## Poisson's ratio, band gap, transverse speed of sound and longitudinal speed of sound of crystals of four elements

Each of the 6 crystals of four elements in this table has its Poisson's ratio, band gap, transverse speed of sound and longitudinal speed of sound from a vdW-DF3-opt2 calculation run in Quantum ESPRESSO 7.5.

| crystal | structure | Poisson's ratio | band gap (eV) | transverse speed of sound (km/s) | longitudinal speed of sound (km/s) |
|---|---|---|---|---|---|
| BaCaLi2Bi2 | P-3m1 | 0.1817 | 0.2 | 2.1 | 3.4 |
| BaCaLi2Sb2 | P-3m1 | 0.1838 | 0.3 | 2.6 | 4.1 |
| BaCaLi2As2 | P-3m1 | 0.1950 | 0.6 | 2.8 | 4.6 |
| Ti2NiPtGe2 | P-4m2 | 0.3022 | 0.3 | 2.9 | 5.4 |
| Al2GaAg3S6 | P31m | 0.3319 | 1.3 | 2.5 | 4.9 |
| Ca2AuBrO2 | R-3m | 0.3406 | 2.9 | 2.0 | 4.1 |

Crystals with a higher transverse speed of sound tend to have a higher longitudinal speed of sound as well. One pair that goes against it is BaCaLi2Bi2 and Ca2AuBrO2. Although BaCaLi2Bi2 has the higher transverse speed of sound, 2.1 km/s compared with 2.0 km/s, its longitudinal speed of sound of 3.4 km/s is lower than the 4.1 km/s of Ca2AuBrO2. The highest longitudinal speed of sound in the table belongs to Ti2NiPtGe2, at 5.4 km/s, and the lowest longitudinal speed of sound to BaCaLi2Bi2, at 3.4 km/s. Splitting the table helps: the 3 entries that contain lithium average 4.0 km/s in longitudinal speed of sound, the remaining ones 4.8 km/s.